Listed below are the minimum direct gap, effective hole mass and effective electron mass of 6 crystals of space group I-4. All values are calculated, with BEEF-vdW as the method and VASP as the program.

| crystal | minimum direct gap (eV) | hole mass (mₑ) | electron mass (mₑ) |
|---|---|---|---|
| ZnBeGe2N4 | 2.3 | 0.50 | 0.24 |
| MgBeSi2As4 | 1.3 | 0.25 | 0.24 |
| MgCdGe2P4 | 1.2 | 0.25 | 0.12 |
| MgCdSn2P4 | 0.8 | 0.21 | 0.09 |
| AlAgSnTe4 | 0.8 | 0.23 | 0.41 |
| MgBeGe2As4 | 0.6 | 0.15 | 0.20 |

The largest minimum direct gap in the table belongs to ZnBeGe2N4 (2.3 eV), the smallest to MgBeGe2As4 (0.6 eV). A larger effective hole mass is, for the most part, accompanied by a larger minimum direct gap.